### Computed lattice parameter c and Young's modulus for crystals of space group P-42m that contain nitrogen

Below are lattice parameter c and Young's modulus for 13 crystals of space group P-42m that contain nitrogen. All numbers come from our own PBEsol calculations in VASP 6.6.1.

```
crystal	c (Å)	Young's modulus (GPa)
In4AsPN2	5.478	83.3
Y2ScGaN4	4.814	89.7
Al4AsPN2	4.966	125.4
YGa2InN4	4.906	136.4
Ga4AsPN2	5.014	150.0
YAl2GaN4	4.678	157.5
ScGa2InN4	4.798	167.3
ScAl2InN4	4.747	182.2
ScAlB2N4	4.347	182.3
AlGaIn2N4	4.748	197.1
Al2GaInN4	4.546	237.4
AlGa2BN4	4.236	349.7
B4AsPN2	4.205	449.6
```

The Young's modulus and the lattice parameter c tend to move in opposite directions: a higher Young's modulus usually comes with a smaller lattice parameter c. Not every pair follows the pattern. For Ga4AsPN2 and Y2ScGaN4, the Young's moduli are 150.0 GPa and 89.7 GPa, so Ga4AsPN2 has the higher Young's modulus, yet the lattice parameters c are 5.014 Å and 4.814 Å, and the lattice parameter c of Ga4AsPN2 is the larger one. The Young's modulus is highest for B4AsPN2 (449.6 GPa) and lowest for In4AsPN2 (83.3 GPa).